**Crystals with the wurtzite structure and their calculated density, lattice parameter c and band gap**

The table below lists the density, lattice parameter c and band gap of 19 crystals with the wurtzite structure, as calculated with optB88-vdW in SIESTA. While the other values are calculated, the mean atomic mass is simply obtained from the chemical formula.

```
crystal,density (g/cm³),mean atomic mass (u),c (Å),band gap (eV)
BN,3.4,12,4.241,5.5
MgSe,3.2,52,6.885,2.8
InN,6.6,64,5.833,0.0
ZnS,3.9,49,6.357,2.2
PbO,8.4,112,5.557,1.7
SnC,6.4,65,5.955,0.6
GeTe,4.6,100,6.358,0.5
SiC,3.1,20,5.116,2.5
ZnSe,5.0,72,6.703,1.2
AlN,3.2,20,5.039,4.3
CdS,4.6,72,6.850,1.1
BAs,5.0,43,5.663,1.5
VN,5.0,32,5.499,0.0
LiBr,2.8,43,6.757,5.0
HgSe,7.8,140,7.022,0.0
NbN,6.7,53,6.056,0.0
TaN,12.3,97,6.126,0.0
HgTe,7.4,164,7.648,0.0
InAs,5.3,95,7.212,0.0
```

Among all entries, HgTe shows the largest lattice parameter c and BN the smallest lattice parameter c, with values of 7.648 Å and 4.241 Å respectively. The two properties tend to move together: where the lattice parameter c is larger, the mean atomic mass is usually higher too. Not every pair fits the tendency. The lattice parameter c of MgSe (6.885 Å) is larger than that of PbO (5.557 Å), but the mean atomic mass of MgSe, 52 u, is lower than the 112 u found for PbO. With lattice parameter c values of 5.557 Å and 5.663 Å, PbO and BAs are close in this respect, but their mean atomic mass values of 112 u and 43 u set them clearly apart. The lattice parameter c grows steadily through the series VN 5.499 Å, NbN 6.056 Å, TaN 6.126 Å, where one element is replaced by the next one down its group. The 6 crystals that contain nitrogen have a mean lattice parameter c of 5.466 Å, while the remaining crystals average 6.468 Å.